Below are elastic constant C44 and Young's modulus for 17 crystals of three elements. These are calculated values, obtained with PBEsol in the unnamed plane-wave code.

| crystal | structure | C44 (GPa) | Young's modulus (GPa) |
|---|---|---|---|
| ScPO4 | I-4 | 20 | 42.3 |
| Cd5Se4S | R3m | 14 | 43.2 |
| HgZnTe2 | P6_3mc | 16 | 46.2 |
| Ga2CdS4 | I-4 | 34 | 57.4 |
| La2Ni2Sn | P4/mbm | 43 | 82.8 |
| Al7As6P | R3m | 36 | 102.6 |
| TaNbGe | P3m1 | 78 | 106.6 |
| Cr2CdO4 | spinel | 74 | 148.9 |
| Mg2Ni3N | R-3m | 38 | 149.5 |
| Al2PtMo | P4/mmm | 115 | 178.7 |
| Ti7TaC4 | R3m | 63 | 186.3 |
| TiCu4Pt | F-43m | 75 | 206.0 |
| Ti2PtMo | Heusler | 81 | 250.8 |
| NbNi4P2 | P4_2/mnm | 116 | 257.6 |
| Zr3HfN4 | I4/mmm | 123 | 406.7 |
| Nb3CN2 | I4/mmm | 113 | 438.9 |
| NbMo3N4 | P-6m2 | 252 | 581.7 |

The elastic constant C44 and the Young's modulus tend to increase together in this table. Compare TaNbGe with Ti7TaC4. The elastic constant C44 is 78 GPa for TaNbGe and 63 GPa for Ti7TaC4. The Young's modulus is 106.6 GPa for TaNbGe and 186.3 GPa for Ti7TaC4, so TaNbGe has the lower Young's modulus despite its higher elastic constant C44. The same happens for Al2PtMo and TiCu4Pt. Of the two, Al2PtMo has the higher elastic constant C44 (115 GPa vs. 75 GPa). Its Young's modulus is still lower (178.7 GPa vs. 206.0 GPa). Averaged over the 4 crystals that contain nitrogen, the Young's modulus is 394.2 GPa. Over the remaining crystals it is 131.5 GPa. The highest Young's modulus is found for NbMo3N4, with 581.7 GPa. The lowest is found for ScPO4, with 42.3 GPa.